# Table of density and formation energy for crystals of two elements

For 9 crystals of two elements, the density and formation energy given here were calculated with PBE, using VASP 6.6.1. The mean atomic mass follows from the formula, so it is not a calculated result.

```
crystal   structure  density (g/cm³)  mean atomic mass (u)  formation energy (eV/atom)
Si9Ge7         P3m1             3.63                 47.57                        0.03
Sc2In      P6_3/mmc             4.87                 68.24                       −0.38
Nb3Ge         Pm-3n             8.49                 87.84                       −0.29
Ni3Sn    Cu3Au type             9.40                 73.70                       −0.19
HfNb           Cmmm            11.30                135.70                        0.13
HfRu5         F-43m            12.21                113.97                        0.12
ScRe2      P6_3/mmc            13.34                139.13                       −0.34
InAu2          Amm2            13.95                169.59                       −0.10
AgAu      CsCl type            14.04                152.42                       −0.02
```

The formation energy ranges from −0.38 eV/atom for Sc2In to 0.13 eV/atom for HfNb. For the crystals listed, the formation energy and the density appear to be unrelated in any clear way.